# Films with (11-20) faces that contain phosphorus, calculated band gap and electron affinity

For 7 films with (11-20) faces that contain phosphorus, the band gap and electron affinity were calculated with PBE. The calculations were run in Quantum ESPRESSO 7.5, and the results are collected in the table.

```
crystal,crystal structure,film,band gap (eV),electron affinity (eV)
AlInAsP(11-20),R3m,8.2 Å,1.36,3.94
GaInAsP(11-20),R3m,10.4 Å,0.99,4.07
In5As3P2(11-20),R3m,8.6 Å,0.94,4.09
CuSi2P3(11-20),P3m1,3.8 Å,0.86,4.50
CdSnP2(11-20),R3m,8.5 Å,0.55,4.58
AlIn4P5(11-20),R3m,6.2 Å,0.76,4.59
GaInSbP(11-20),R3m,6.4 Å,0.24,4.64
```

The largest electron affinity in the table is found for GaInSbP(11-20) (4.64 eV), the smallest for AlInAsP(11-20) (3.94 eV). Crystals with a larger band gap tend to have a smaller electron affinity. This does not hold for every pair. AlIn4P5(11-20) has a larger band gap than CdSnP2(11-20) (0.76 eV against 0.55 eV), but a larger electron affinity (4.59 eV against 4.58 eV). A mean electron affinity of 4.03 eV is found for the 3 crystals that contain arsenic, compared with 4.58 eV for the rest.